# Change in volume per atom and distance to the site's neighbours for a set of point defects in crystals that contain aluminium

Below are the change in volume per atom and distance to the site's neighbours of 10 point defects in crystals that contain aluminium. The values are results of PBEsol calculations carried out with the unnamed code.

| crystal | crystal structure | defect | change in volume (%) | mean distance to neighbours (Å) |
|---|---|---|---|---|
| Ti2Al3Co3 | R3m | 16.7% Cd | 2.104 | 2.888 |
| LiAlSi | P4/nmm | 6.25% Cd | 0.559 | 2.857 |
| AlInSbAs | P3m1 | Pb-doped, cell of 36 atoms | 1.075 | 2.821 |
| LaAlO3 | R-3c | Hf-doped, cell of 40 atoms | −0.625 | 2.607 |
| Al3Ga2As5 | R3m | Ge-doped, cell of 30 atoms | 0.944 | 2.502 |
| Ti2AlN | P6_3/mmc | Nb-doped, cell of 32 atoms | 0.523 | 2.134 |
| AlAgO2 | P6_3/mmc | 5.56% As | 1.493 | 2.086 |
| AlGa3O6 | R3 | Zn-doped, cell of 40 atoms | 0.384 | 2.059 |
| AlGa7N8 | P3m1 | 3.57% Mg | 0.370 | 2.028 |
| AlMoB | Cmcm | N-doped, cell of 30 atoms | 1.328 | 1.955 |

Comparing the change in volume per atom with the distance to the site's neighbours for these crystals gives no clear relation. The change in volume per atom ranges from −0.625 % for Hf-doped LaAlO3 to 2.104 % for Ti2Al3Co3 with 16.7% Cd.